Calculated lattice parameter a, minimum optical phonon frequency and density for crystals of space group Pmmm that contain oxygen

This file holds lattice parameter a, minimum optical phonon frequency and density for 15 crystals of space group Pmmm that contain oxygen. The values come from SevenNet-l3i5 calculations run in SevenNet.

| crystal | a (Å) | min. optical phonon at Γ (cm⁻¹) | density (g/cm³) |
|---|---|---|---|
| HfV3O8 | 3.10 | 63.0 | 5.82 |
| Ir2RuWO8 | 3.20 | 72.1 | 9.78 |
| Zr3GeO8 | 3.61 | -282.5 | 6.02 |
| KNaTaNbO6 | 4.02 | -154.4 | 5.52 |
| CaCuTeO | 3.91 | -147.3 | 4.57 |
| HfSi2PbO8 | 2.98 | -320.6 | 7.17 |
| ZrSi2PbO8 | 2.97 | -323.2 | 5.96 |
| KNaNbVO6 | 3.95 | -512.1 | 4.14 |
| NbVO4 | 3.09 | -167.1 | 4.94 |
| HfNb3O8 | 3.07 | 44.0 | 6.52 |
| HfTa3O8 | 3.00 | 43.0 | 9.64 |
| KNaNbSbO6 | 4.02 | -111.9 | 4.80 |
| KNaNbBiO6 | 4.12 | -218.9 | 5.44 |
| HfTi2TaO8 | 3.07 | -175.6 | 6.92 |
| CaCuSO | 3.60 | -162.6 | 3.87 |

Ir2RuWO8 has the highest minimum optical phonon frequency in the table, 72.1 cm⁻¹. KNaNbVO6 has the lowest minimum optical phonon frequency, -512.1 cm⁻¹. In this table, the density says little about the minimum optical phonon frequency. In the series HfV3O8 63.0 cm⁻¹, HfNb3O8 44.0 cm⁻¹, HfTa3O8 43.0 cm⁻¹, one element moves down its group. The minimum optical phonon frequency falls at each step.

Read negative phonon frequencies as imaginary ones. They mean that the structure is not stable in the form listed.